Calculated with GLLB-SC in GPAW, the minimum direct gaps of 13 crystals of three elements are collected in the table below. Before these calculations, all structures were relaxed with PBE. Mean atomic masses in the table follow directly from the formulas and are not results of the calculations.

| crystal | mean atomic mass (u) | minimum direct gap (eV) |
|---|---|---|
| Zn2HgS3 (P6_3mc) | 71 | 1.57 |
| LiNbO2 (P6_3/mmc) | 33 | 2.35 |
| Cd4HgTe5 (Imm2) | 129 | 0.74 |
| K3Au3Sb2 (R-3m) | 119 | 2.35 |
| GeSnO4 (P-4m2) | 43 | 2.33 |
| MgTiO3 (R-3) | 24 | 5.92 |
| NaBiS2 (R-3m) | 74 | 2.97 |
| Cs2SnCl6 (Fm-3m) | 66 | 5.04 |
| TaNbO5 (Pmm2) | 51 | 4.75 |
| ScAlN2 (R-3m) | 25 | 4.00 |
| Na2PtO6 (R-3) | 37 | 2.29 |
| Ba2MgBr6 (P-3m1) | 86 | 6.30 |
| TaAlO4 (Cmmm) | 45 | 4.12 |

The minimum direct gap ranges from 0.74 eV for Cd4HgTe5 to 6.30 eV for Ba2MgBr6. No clear link between the mean atomic mass and the minimum direct gap appears among these crystals.